**Point defects in crystals that contain oxygen, with calculated gap between filled and empty levels and maximum atomic spin moment**

Calculated data: gap between filled and empty levels and maximum atomic spin moment of 16 point defects in crystals that contain oxygen. Method: PBE. Program: unnamed code.

```
crystal       crystal structure                                             defect  gap between filled and empty levels (eV)  max. spin moment of an atom (μB)
HfSn3O8                    C2/m                                            6.25% N                                     0.980                             0.688
Ta2O5                      Cmmm                                               5% N                                     0.803                             0.515
NbAlO4                     C2/m                          N-doped, cell of 48 atoms                                     0.778                             0.535
SnO2                     P3_121                                           16.7% Ga                                     0.742                             0.417
SiO2                      I-42d         middle pair of N dopants, cell of 24 atoms                                     0.708                             0.519
Ba2SrHf3O9                 Cmmm                          N-doped, cell of 30 atoms                                     0.666                             0.593
Hf2TiSnO8                    P2                         As-doped, cell of 48 atoms                                     0.615                             0.269
Ba2NaCu2AgO4                P-1                         Pb-doped, cell of 30 atoms                                     0.504                             0.067
Li2PdO2                    Immm                                              10% N                                     0.457                             0.373
Li2GeO3                  Cmc2_1                          F-doped, cell of 36 atoms                                     0.383                             0.135
Sc2O3                      R-3c                                           3.57% Pb                                     0.290                             0.141
Mg2SiSnO6                    R3                         In-doped, cell of 40 atoms                                     0.000                             0.070
Mg2TiO4                  spinel                       Mg vacancy, cell of 27 atoms                                     0.000                             0.280
Y2Si2O7                    C2/m                                             25% Ga                                     0.000                             0.225
Zn2In2CdO6                  R3m  Zn-on-In antisite (5-fold site), cell of 44 atoms                                     0.000                             0.414
GeSnP4O14                    P1                                             25% Si                                     0.000                             0.219
```

Maximum atomic spin moment and gap between filled and empty levels tend to rise together. Where the maximum atomic spin moment is larger, the gap between filled and empty levels is mostly larger. An example that breaks the trend is the Mg vacancy in Mg2TiO4, whose maximum atomic spin moment of 0.280 μB is larger than the 0.067 μB of Pb-doped Ba2NaCu2AgO4, but whose gap between filled and empty levels of 0.000 eV is smaller than the 0.504 eV of Pb-doped Ba2NaCu2AgO4. Mean maximum atomic spin moment: 0.517 μB for the 3 crystals that contain hafnium, 0.301 μB for the rest. Maximum atomic spin moment ranges from 0.067 μB for Pb-doped Ba2NaCu2AgO4 to 0.688 μB for HfSn3O8 with 6.25% N.